## Volume per atom, density, lattice parameter c and transverse speed of sound of crystals of space group Imma

This table covers 9 crystals of space group Imma. For each, the volume per atom, density, lattice parameter c and transverse speed of sound were computed with r2SCAN. VASP 6.6.1 was used.

| crystal | volume per atom (Å³) | density (g/cm³) | c (Å) | transverse speed of sound (km/s) |
|---|---|---|---|---|
| Ca3SiS | 28.49 | 2.1 | 7.27 | 2.9 |
| Sr3SiS | 34.29 | 3.1 | 7.69 | 2.2 |
| Cd2SnO4 | 14.14 | 6.8 | 9.50 | 2.5 |
| Ca3SiSe | 31.08 | 2.4 | 7.32 | 2.4 |
| VRu | 13.36 | 9.5 | 8.58 | 3.5 |
| SrPbO3 | 14.92 | 7.6 | 5.99 | 2.5 |
| SnSO | 18.58 | 5.0 | 9.10 | 2.9 |
| BaPbO3 | 15.85 | 8.2 | 6.13 | 2.3 |
| MgAlGaO4 | 9.91 | 4.4 | 8.23 | 4.7 |

The transverse speed of sound ranges from 2.2 km/s for Sr3SiS to 4.7 km/s for MgAlGaO4. Crystals with a larger volume per atom mostly have a lower transverse speed of sound. This is a tendency, not a strict rule. Ca3SiS is an exception. Its volume per atom is larger than that of Cd2SnO4 (28.49 Å³ against 14.14 Å³). Yet its transverse speed of sound, 2.9 km/s, is higher than that of Cd2SnO4, 2.5 km/s.